Crystals that contain vanadium: mean nearest-neighbour distance, band gap and net spin moment per atom

Here we look at 7 crystals that contain vanadium. For each of them the table gives the mean nearest-neighbour distance, band gap and net spin moment per atom, calculated with HISS in the unnamed plane-wave code.

\begin{tabular}{lrrrr}
\hline
crystal & structure & mean nearest-neighbour distance (Å) & band gap (eV) & net moment per atom (μB) \\
\hline
VSnO2 & R-3m & 2.10 & 0.0 & 0.495 \\
VPbO2 & R-3m & 2.14 & 0.0 & 0.494 \\
V6AlSn & Pm-3 & 2.29 & 0.0 & 0.357 \\
ZrVO4 & Pc & 1.88 & 3.8 & 0.167 \\
ZrTiV2O8 & P1 & 1.83 & 3.5 & 0.167 \\
VSnO4 & Cmmm & 1.93 & 4.0 & 0.167 \\
HfVSn2O8 & Immm & 1.98 & 4.1 & 0.083 \\
\hline
\end{tabular}

The net spin moment per atom of VSnO2, 0.495 μB, is the largest in the table, while that of HfVSn2O8, 0.083 μB, is the smallest. Crystals with a larger band gap tend to have a smaller net spin moment per atom.